Computed band gap and effective electron mass of selected crystals that contain scandium

Here we collect calculated band gap and effective electron mass for 8 crystals that contain scandium. The calculations used LDA (VWN) and were run in FLEUR MaX-R8.1. We took the structures as relaxed with r2SCAN and did not relax them again.

```
crystal	structure	band gap (eV)	electron mass (mₑ)
Sc2GaN3	I4/mmm	0.338	0.2
ScInN2	P4/nmm	0.402	0.3
Sc3In2N5	Immm	0.922	0.3
Y2ScGaN4	Cm	0.682	0.3
Y2ScInN4	Cm	0.869	0.4
Sc4InN5	R-3m	0.377	0.4
KScTi2O6	Fm-3m	1.139	0.5
ScAgF4	R-3m	2.206	0.6
```

Crystals with a larger effective electron mass mostly have a larger band gap as well, though this is a tendency and not a strict rule. The trend does not hold for Sc4InN5 and Sc3In2N5. The effective electron mass is 0.4 mₑ for Sc4InN5 and 0.3 mₑ for Sc3In2N5, while the band gap is 0.377 eV and 0.922 eV respectively, so the band gap of Sc4InN5 is smaller.

Whether all of these crystals can be made is not something these calculations show, and some of them exist only on paper.